# Table of maximum shift of a host atom and defect formation energy for nitrogen interstitials

This table lists maximum shift of a host atom and defect formation energy for 18 nitrogen interstitials. All values were calculated with SevenNet-l3i5 in SevenNet.

```
crystal    crystal structure                            defect  max. shift of a host atom (Å)  defect formation energy (eV)
TaMoN                 P4/nmm  N interstitial, cell of 25 atoms                            0.3                           0.3
Si2GeN4                   Cc  N interstitial, cell of 29 atoms                            0.5                           3.6
InN                rock salt  N interstitial, cell of 33 atoms                            0.6                           1.7
RuSb2                   Pnnm  N interstitial, cell of 25 atoms                            0.1                           1.5
Ni                       fcc  N interstitial, cell of 28 atoms                            0.1                           0.7
FeCo2NiB4               Amm2  N interstitial, cell of 25 atoms                            0.3                           2.1
La4B2N5                 C2/m  N interstitial, cell of 34 atoms                            0.6                           0.6
HfMoN2                 P-6m2  N interstitial, cell of 37 atoms                            0.3                           2.9
VC                 rock salt  N interstitial, cell of 33 atoms                            0.3                           3.1
TiTaNbC3                P3m1  N interstitial, cell of 25 atoms                            0.4                           2.7
Ti5SiN8                  I-4  N interstitial, cell of 29 atoms                            0.7                           2.0
Au                       fcc  N interstitial, cell of 28 atoms                            0.3                           3.6
AlGaPN                  P3m1  N interstitial, cell of 37 atoms                            1.5                          −0.7
GaAlN2                  R-3m  N interstitial, cell of 33 atoms                            0.6                           2.3
NiS                NiAs type  N interstitial, cell of 37 atoms                            0.9                           1.6
Li2PNO2               Cmc2_1  N interstitial, cell of 49 atoms                            0.6                           3.3
WMoN2                   Imm2  N interstitial, cell of 33 atoms                            0.2                           1.7
Hf3N4                  I-43d  N interstitial, cell of 29 atoms                            0.8                           2.7
```

Knowing the defect formation energy of a crystal here says little about its maximum shift of a host atom. All defects are neutral. Their energies refer to atoms exchanged with the pure elements.